## Band gap and lattice parameter a of crystals of space group F-43m that contain oxygen

Each row of the table is one of 13 crystals of space group F-43m that contain oxygen, and the columns give the band gap and lattice parameter a. These numbers were not measured but calculated, with LDA in SIESTA 5.4.2. With LDA, calculated band gaps are usually somewhat smaller than measured ones. These results say nothing about whether each crystal can be made in practice. A few of them exist only on paper.

| crystal | band gap (eV) | a (Å) |
|---|---|---|
| ZnSO4 | 5.093 | 7.73 |
| TiSiO4 | 4.160 | 7.86 |
| HfTiO4 | 4.070 | 8.58 |
| HfSnO4 | 3.927 | 8.87 |
| Mg4SiSnO8 | 3.186 | 8.31 |
| BaSrZnWO6 | 2.906 | 7.94 |
| BaSrHfTiO6 | 2.449 | 8.00 |
| HgSO4 | 2.204 | 8.36 |
| BaSrZrPdO6 | 1.266 | 8.01 |
| Ag8S3O | 1.259 | 10.28 |
| ZnCdRh4O8 | 0.706 | 8.56 |
| Ag8SO3 | 0.440 | 9.64 |
| BaSnSO6 | 0.000 | 7.60 |

It is natural to ask whether the band gap and the lattice parameter a are linked. For the crystals in this table, there is no clear sign that they are. The 4 crystals that contain barium have a mean lattice parameter a of 7.89 Å, while the rest have a mean of 8.69 Å. Looking only at the band gap, we could hardly tell BaSrZrPdO6 (1.266 eV) from Ag8S3O (1.259 eV). Their lattice parameter a, however, is clearly different, with 8.01 Å for BaSrZrPdO6 and 10.28 Å for Ag8S3O.